## Crystals with the zinc-blende structure: maximum zone-centre phonon frequency without LO shift and longitudinal speed of sound

The table lists maximum zone-centre phonon frequency without LO shift and longitudinal speed of sound for 17 crystals with the zinc-blende structure. All values were calculated with LDA in CP2K 2026.2.

<table>
<tr><th>crystal</th><th>max. phonon at Γ, no LO shift (cm⁻¹)</th><th>longitudinal speed of sound (km/s)</th></tr>
<tr><td>SiC</td><td>803</td><td>12.3</td></tr>
<tr><td>ScN</td><td>519</td><td>7.9</td></tr>
<tr><td>SiGe</td><td>416</td><td>6.5</td></tr>
<tr><td>SnC</td><td>573</td><td>6.3</td></tr>
<tr><td>GaP</td><td>368</td><td>6.2</td></tr>
<tr><td>ZnO</td><td>403</td><td>6.0</td></tr>
<tr><td>AlAs</td><td>362</td><td>5.9</td></tr>
<tr><td>ZnS</td><td>295</td><td>5.6</td></tr>
<tr><td>GaAs</td><td>272</td><td>5.0</td></tr>
<tr><td>ZnSe</td><td>221</td><td>4.5</td></tr>
<tr><td>GeSn</td><td>239</td><td>4.2</td></tr>
<tr><td>CdSe</td><td>177</td><td>3.7</td></tr>
<tr><td>InSb</td><td>180</td><td>3.6</td></tr>
<tr><td>HgS</td><td>185</td><td>3.3</td></tr>
<tr><td>CdTe</td><td>151</td><td>3.3</td></tr>
<tr><td>HgSe</td><td>137</td><td>3.1</td></tr>
<tr><td>HgTe</td><td>119</td><td>2.9</td></tr>
</table>

Maximum zone-centre phonon frequency without LO shift ranges from 119 cm⁻¹ for HgTe up to 803 cm⁻¹ for SiC. On the whole, longitudinal speed of sound follows maximum zone-centre phonon frequency without LO shift: where the maximum zone-centre phonon frequency without LO shift is higher, the longitudinal speed of sound tends to be higher. Compare HgS with CdSe. HgS has the higher maximum zone-centre phonon frequency without LO shift, 185 cm⁻¹ against 177 cm⁻¹, and still its longitudinal speed of sound of 3.3 km/s is lower than the 3.7 km/s of CdSe. Averaged over the 3 crystals that contain mercury, the maximum zone-centre phonon frequency without LO shift is 147 cm⁻¹. The remaining crystals average 356 cm⁻¹.